Crystals of space group P3m1: elastic constant C33 and minimum optical phonon frequency

This table contains 11 crystals of space group P3m1. Their elastic constant C33 and minimum optical phonon frequency were computed with PET-OMat-S in UPET.

| crystal | C33 (GPa) | min. optical phonon at Γ (cm⁻¹) |
|---|---|---|
| AlGaAuP3 | 137 | 57 |
| NaAsTeSe | 33 | 34 |
| TaWC | 461 | 118 |
| NiPtGe3 | 108 | 37 |
| InAuTe2 | 53 | 21 |
| ZrHfTi2Mo8 | 265 | 99 |
| RbNaNbSe2 | 39 | 52 |
| Mg3CdO4 | 163 | 67 |
| MgPbSeS | 55 | 36 |
| VSi3C4 | 435 | 120 |
| Co2NiMo2Si4 | 285 | 63 |

With 120 cm⁻¹, the minimum optical phonon frequency of VSi3C4 is the highest in the table. That of InAuTe2, 21 cm⁻¹, is the lowest. Crystals with a higher elastic constant C33 tend to have a higher minimum optical phonon frequency as well.

An exception is formed by MgPbSeS and RbNaNbSe2: MgPbSeS has the higher elastic constant C33 (55 GPa against 39 GPa), yet its minimum optical phonon frequency is lower (36 cm⁻¹ against 52 cm⁻¹). For the 3 crystals that contain selenium, the mean minimum optical phonon frequency amounts to 41 cm⁻¹. For all others it is 73 cm⁻¹.